Calculated density, lattice parameter a and minimum direct gap are given here for 10 crystals of space group P4mm that contain oxygen. The method is rev-vdW-DF2, and the program is VASP 6.6.1. The mean atomic mass is not a calculated result. It follows from the formula.

| crystal | density (g/cm³) | mean atomic mass (u) | a (Å) | minimum direct gap (eV) |
|---|---|---|---|---|
| CdPb3O4 | 8.6 | 100 | 4.16 | 1.6 |
| Bi2BrClO2 | 7.8 | 94 | 3.93 | 2.6 |
| MgPb2O3 | 7.4 | 81 | 4.01 | 1.9 |
| Zn2Ge3Pb3O8 | 6.8 | 69 | 3.87 | 0.6 |
| GeSn5O6 | 6.1 | 64 | 3.81 | 1.4 |
| GeSn3O4 | 6.0 | 62 | 3.79 | 1.6 |
| AlSbO3 | 5.7 | 39 | 3.59 | 2.0 |
| MgGeSn4O6 | 5.5 | 56 | 3.84 | 1.1 |
| Zn2Ge3Sn3O8 | 5.3 | 52 | 3.81 | 1.2 |
| MgGe3O4 | 4.2 | 38 | 3.71 | 1.5 |

In most pairs of crystals, the one with the larger lattice parameter a also has the higher mean atomic mass. One exception is MgGeSn4O6. Its lattice parameter a of 3.84 Å exceeds the 3.81 Å of GeSn5O6. Its mean atomic mass, 56 u, is nevertheless lower than the 64 u of GeSn5O6. Of the crystals in the table, CdPb3O4 has the largest lattice parameter a, at 4.16 Å. The smallest lattice parameter a belongs to AlSbO3, at 3.59 Å. In the table, 3 crystals contain lead. Their mean lattice parameter a is 4.01 Å, against 3.78 Å for the rest.